Calculated volume per atom, formation energy and lattice parameter c for crystals of space group R3m that contain nitrogen

Below are the volume per atom, formation energy and lattice parameter c of 11 crystals of space group R3m that contain nitrogen. All values come from SCAN calculations run in VASP.

| crystal | volume per atom (Å³) | formation energy (eV/atom) | c (Å) |
|---|---|---|---|
| AlBN2 | 8.2 | −1.164 | 13.951 |
| NaCNO | 13.5 | −1.090 | 15.041 |
| ScBN2 | 10.0 | −0.830 | 15.346 |
| NbCrCN | 10.0 | −0.713 | 14.581 |
| NaSiNO | 16.0 | −0.701 | 17.236 |
| GaBN2 | 8.6 | −0.589 | 14.274 |
| MgGeN2 | 12.0 | −0.529 | 16.169 |
| InBPN | 13.8 | −0.278 | 16.869 |
| AlInSbN | 21.5 | −0.072 | 19.559 |
| InBN2 | 10.5 | 0.028 | 15.490 |
| InBSbN | 17.3 | 0.051 | 18.097 |

InBSbN shows the highest formation energy in the table (0.051 eV/atom). The lowest formation energy belongs to AlBN2 (−1.164 eV/atom). There is a positive tendency: where the formation energy is higher, the lattice parameter c is usually larger. One exception is GaBN2 compared with ScBN2. Its formation energy of −0.589 eV/atom exceeds the −0.830 eV/atom of ScBN2, while its lattice parameter c of 14.274 Å is smaller than the 15.346 Å of ScBN2. Averaged over the 4 crystals that contain indium, the formation energy is −0.068 eV/atom. For the rest of the table the mean is −0.802 eV/atom.